## Calculated entropy at 298 K and mean nearest-neighbour distance for crystals of two elements

The table below lists entropy at 298 K and mean nearest-neighbour distance for 9 crystals of two elements. These are calculated values, obtained with PBEsol using VASP.

```
crystal,structure,entropy at 298 K (J/(K·mol of atoms)),mean nearest-neighbour distance (Å)
LaTe,rock salt,44.88,3.195
YAg,CsCl type,47.12,3.101
Hf3Ti,Cu3Au type,45.14,3.060
Pd3Pt,Cu3Au type,36.73,2.744
Al3Pt5,Cmmm,34.99,2.599
GaPt,P2_13,38.59,2.591
V3Sb,Pm-3n,26.72,2.509
Ge3C,P-4m2,25.01,2.159
Al2O3,Cmc2_1,14.49,1.730
```

On the whole, the entropy at 298 K rises along with the mean nearest-neighbour distance: where the mean nearest-neighbour distance is larger, the entropy at 298 K is usually higher too. An example that does not fit is LaTe against YAg: 3.195 Å against 3.101 Å in mean nearest-neighbour distance, but 44.88 J/(K·mol of atoms) against 47.12 J/(K·mol of atoms) in entropy at 298 K, so the entropy at 298 K of LaTe is lower. The entropy at 298 K is highest for YAg, with 47.12 J/(K·mol of atoms), and lowest for Al2O3, with 14.49 J/(K·mol of atoms).